Listed below are the elastic constant C12 and density of 8 crystals of space group P-6m2. All values were calculated with LDA in SIESTA.

| crystal | C12 (GPa) | density (g/cm³) |
|---|---|---|
| ZnSiN2 | 469.7 | 4.548 |
| HfWN2 | 211.8 | 15.331 |
| GePbC2 | 155.2 | 7.270 |
| Au3Sn | 140.8 | 16.098 |
| Ag3Pd | 139.2 | 11.469 |
| TaWS4 | 68.6 | 7.760 |
| WPI | 36.4 | 9.631 |
| Sn2SbCl | 36.0 | 5.670 |

Across the table, the elastic constant C12 gives no clear indication of the density. In the table, the highest elastic constant C12 belongs to ZnSiN2 (469.7 GPa) and the lowest elastic constant C12 to Sn2SbCl (36.0 GPa).